Listed below are 8 single layers, each with its effective electron mass and effective hole mass, all calculated with LDA as implemented in VASP 6.6.1. Relaxation of the crystal structures was carried out in advance with PBEsol.

| crystal | electron mass (mₑ) | hole mass (mₑ) |
|---|---|---|
| AsCl3 | 0.62 | 2.6 |
| CuSbBr4 | 0.33 | 0.9 |
| ZrHfSe4 | 0.29 | 0.2 |
| Bi2S3 | 0.26 | 0.6 |
| In2S3 | 0.25 | 0.5 |
| Sb2S3 | 0.20 | 1.9 |
| Ge2TeSe | 0.10 | 0.1 |
| As5P | 0.07 | 0.1 |

The table shows a broad tendency for the effective electron mass to follow the effective hole mass: where the effective hole mass is larger, the effective electron mass is usually larger too. Sb2S3 departs from this tendency. Its effective hole mass is larger than that of ZrHfSe4 (1.9 mₑ against 0.2 mₑ), yet its effective electron mass is smaller (0.20 mₑ against 0.29 mₑ). AsCl3 stands at the upper end of the range, with an effective electron mass of 0.62 mₑ, and As5P at the lower end, with 0.07 mₑ.